**Calculated minimum direct gaps of crystals that contain boron**

This report covers 7 crystals that contain boron. Their minimum direct gaps were obtained from PBE+D3 calculations carried out in CP2K 2026.2 and are given in the following table. Before the present calculations, PBEsol had been used to relax the crystal structures. The column for mean atomic mass requires no calculation, since it is determined by the formula.

| crystal | structure | mean atomic mass (u) | minimum direct gap (eV) |
|---|---|---|---|
| GaB3SbAs3 | R3m | 56.1 | 0.206 |
| Al2Ga2B3As7 | I-4m2 | 53.6 | 0.676 |
| GaB3SbN3 | R3m | 33.2 | 2.999 |
| Al2BP3 | I-4m2 | 26.3 | 1.024 |
| AlGaB2N4 | Cm | 21.8 | 3.982 |
| BP | wurtzite | 20.9 | 2.776 |
| AlB2N3 | P3m1 | 15.1 | 4.173 |

Of the crystals in the table, AlB2N3 has the largest minimum direct gap, at 4.173 eV, and GaB3SbAs3 the smallest, at 0.206 eV. Where the mean atomic mass is higher, the minimum direct gap is usually smaller. The comparison of GaB3SbN3 with Al2BP3 runs against this tendency. Although the mean atomic mass of GaB3SbN3 is higher, at 33.2 u compared with 26.3 u, its minimum direct gap of 2.999 eV is larger than the 1.024 eV of Al2BP3. The 3 crystals that contain nitrogen have a mean minimum direct gap of 3.718 eV, compared with 1.170 eV for the others.